The table contains 10 crystals of space group P-6m2 that contain nitrogen together with their lattice parameter a and formation energy, which were calculated with PBEsol in ABINIT.

```
crystal	a (Å)	formation energy (eV/atom)
TiMo3N4	2.828	-0.9194
HfNb3N4	2.991	-1.4826
Zr3HfN4	3.154	-1.9256
ZrTaN2	3.035	-1.6135
HfMo3N4	2.934	-0.7116
Nb5C2N3	2.973	-0.9444
Zr2TaNbN4	3.039	-1.6152
Nb3MoN4	2.945	-1.0951
Ti5C2N3	2.921	-1.0519
HfTi3N4	2.971	-1.8476
```

I found that a higher formation energy usually went together with a smaller lattice parameter a. HfNb3N4 and HfTi3N4 went against this. With -1.4826 eV/atom, HfNb3N4 had a higher formation energy than HfTi3N4, which had -1.8476 eV/atom. Even so, the lattice parameter a of HfNb3N4, 2.991 Å, was larger than that of HfTi3N4, 2.971 Å.